# Table of minimum direct gap and volume per atom for crystals of four elements

We calculated the minimum direct gap and volume per atom of 17 crystals of four elements with PBE, using Quantum ESPRESSO 7.5, and collected the results in the table below. Unlike the other columns, the mean atomic mass is simply worked out from the formula.

| crystal | structure | mean atomic mass (u) | minimum direct gap (eV) | volume per atom (Å³) |
|---|---|---|---|---|
| Na2H2NCl | Pm | 16.24 | 1.85 | 14.10 |
| Li2MgSi2O6 | R-3 | 17.30 | 3.84 | 10.60 |
| ScGa2B3N6 | P3m1 | 25.07 | 2.49 | 9.19 |
| Li2NbSbO6 | R-3 | 32.45 | 3.14 | 10.82 |
| Mg2ScTaO6 | Pmm2 | 37.05 | 2.86 | 14.05 |
| Sr2VGaO6 | Fm-3m | 39.19 | 1.56 | 11.70 |
| Y2Sc3Ga2N7 | Imm2 | 39.30 | 0.94 | 12.03 |
| Sc2Ga3InN6 | P3m1 | 41.50 | 0.96 | 10.90 |
| KAgSnF6 | F-43m | 42.19 | 1.73 | 19.46 |
| Na2LaYO4 | C2/m | 42.22 | 3.98 | 15.42 |
| Sr2ScTaO6 | Pmm2 | 49.71 | 1.74 | 13.62 |
| ScGaIn2N4 | Cmmm | 50.04 | 0.52 | 11.95 |
| AuSn2PO6 | Pmm2 | 56.14 | 0.33 | 13.44 |
| LuSbN2F2 | P-4m2 | 60.46 | 0.48 | 12.89 |
| MgCd5Se3S3 | P3m1 | 76.62 | 0.79 | 27.44 |
| Cs4VInP4 | I222 | 82.13 | 0.26 | 35.95 |
| KIn2AgTe4 | I-4 | 110.88 | 0.46 | 39.86 |

Looking at the minimum direct gap, Na2LaYO4 comes out on top with 3.98 eV, and Cs4VInP4 comes last with 0.26 eV. There is a tendency for a higher mean atomic mass to come with a smaller minimum direct gap, with some exceptions. One exception is Na2LaYO4 compared with Na2H2NCl: Na2LaYO4 has the higher mean atomic mass of the two (42.22 u against 16.24 u), yet its minimum direct gap is larger (3.98 eV against 1.85 eV). With mean atomic masses of 42.19 u and 42.22 u, KAgSnF6 and Na2LaYO4 are almost level, but the minimum direct gap separates them clearly: 1.73 eV against 3.98 eV.